## Calculated outward shift of the neighbours and density of states near the Fermi level: point defects in crystals that contain germanium

The table below lists the outward shift of the neighbours and density of states near the Fermi level of 10 point defects in crystals that contain germanium, calculated with r2SCAN in VASP.

| crystal | crystal structure | defect | mean outward shift of neighbours (Å) | DOS within 0.4 eV of the Fermi level (states/eV per atom) |
|---|---|---|---|---|
| Ti2GeC | P6_3/mmc | Ti vacancy, cell of 31 atoms | 0.09 | 0.35 |
| Si7Ge3Sn2 | P3m1 | Ge-on-Si antisite (site 7 of 7), cell of 36 atoms | 0.04 | 0.09 |
| Ge3C | R3m | Ge-on-C antisite, cell of 28 atoms | 0.31 | 0.10 |
| WMo3Si4Ge4 | P4mm | W-on-Mo antisite (next to 5 Ge and 5 Si), cell of 24 atoms | 0.00 | 0.15 |
| Ge5Sn | P3m1 | Sn vacancy, cell of 23 atoms | -0.29 | 0.22 |
| Pt8Si3Ge | C2/m | Ge-on-Si antisite (site 2 of 2), cell of 24 atoms | 0.05 | 0.25 |
| W2Si3Ge | P2/m | Si-on-Ge antisite, cell of 24 atoms | -0.02 | 0.12 |
| Ge3Sn | P3m1 | Sn-on-Ge antisite (site 5 of 6), cell of 32 atoms | 0.11 | 0.16 |
| Ca2Ge2Sn | P4/mbm | Ca vacancy, cell of 29 atoms | -0.02 | 0.43 |
| WMoSi2Ge2 | P4mm | Ge-on-Si antisite (next to 5 Ge, 4 Mo and 1 W), cell of 24 atoms | 0.02 | 0.15 |

For these crystals, knowing the density of states near the Fermi level tells you little about the outward shift of the neighbours. With 0.31 Å, the outward shift of the neighbours of the Ge-on-C antisite in Ge3C is the largest in this table. The outward shift of the neighbours of the Sn vacancy in Ge5Sn, -0.29 Å, is the smallest.